### Calculated minimum direct gaps of crystals of two elements

For 9 crystals of two elements, the table shows minimum direct gaps. These are results of LDA calculations run in Quantum ESPRESSO. The structures used here were relaxed in advance at the r2SCAN+D3(BJ) level. Unlike the other columns, mean atomic mass follows from the formula alone.

```json
[
  {"crystal": "InTe (P6_3/mmc)", "mean atomic mass (u)": 121.21, "minimum direct gap (eV)": 0.18},
  {"crystal": "Bi2S3 (R-3m)", "mean atomic mass (u)": 102.83, "minimum direct gap (eV)": 0.60},
  {"crystal": "CuI (P3m1)", "mean atomic mass (u)": 95.22, "minimum direct gap (eV)": 1.45},
  {"crystal": "ZrSe2 (Pca2_1)", "mean atomic mass (u)": 83.06, "minimum direct gap (eV)": 0.73},
  {"crystal": "ZrSe2 (P2_1/c)", "mean atomic mass (u)": 83.06, "minimum direct gap (eV)": 0.65},
  {"crystal": "ZrF4 (Ccce)", "mean atomic mass (u)": 33.44, "minimum direct gap (eV)": 5.54},
  {"crystal": "HO (P4_12_12)", "mean atomic mass (u)": 8.50, "minimum direct gap (eV)": 4.32},
  {"crystal": "H2O (I4_1/amd)", "mean atomic mass (u)": 6.00, "minimum direct gap (eV)": 5.67},
  {"crystal": "H2O (C222_1)", "mean atomic mass (u)": 6.00, "minimum direct gap (eV)": 5.49}
]
```

As a rule, though with exceptions, a crystal with a larger minimum direct gap here has a lower mean atomic mass. Not every pair follows the tendency. CuI has a larger minimum direct gap than ZrSe2 (P2_1/c) (1.45 eV and 0.65 eV), but its mean atomic mass is higher (95.22 u and 83.06 u).